**Densities of states near the Fermi level of crystals of four elements**

For 6 crystals of four elements, we calculated the densities of states near the Fermi level with BEEF-vdW in VASP 6.6.1, and the results are collected in the table below. The crystal structures used here had previously been relaxed with PBEsol. The mean atomic mass is not a calculated quantity but follows directly from the chemical formula.

| crystal | structure | mean atomic mass (u) | DOS within 0.2 eV of the Fermi level (states/eV per atom) |
|---|---|---|---|
| Fe2Co5Ni2Si | P4/mmm | 55 | 1.05 |
| Gd4BiSbN4 | P4/mmm | 102 | 0.55 |
| Gd4BiSbS4 | P4/mmm | 109 | 0.61 |
| CrFeCoGe | F-43m | 60 | 0.70 |
| Gd4BiSbC4 | P4/mmm | 101 | 0.35 |
| LiAgIr2O6 | R3 | 60 | 0.65 |

With few exceptions, the mean atomic mass is lower where the density of states near the Fermi level is higher. Exceptions do occur. Gd4BiSbS4 has a higher density of states near the Fermi level than Gd4BiSbC4 (0.61 states/eV per atom against 0.35 states/eV per atom), yet its mean atomic mass is higher (109 u against 101 u). Fe2Co5Ni2Si shows the highest density of states near the Fermi level in the set, 1.05 states/eV per atom, and Gd4BiSbC4 the lowest, 0.35 states/eV per atom.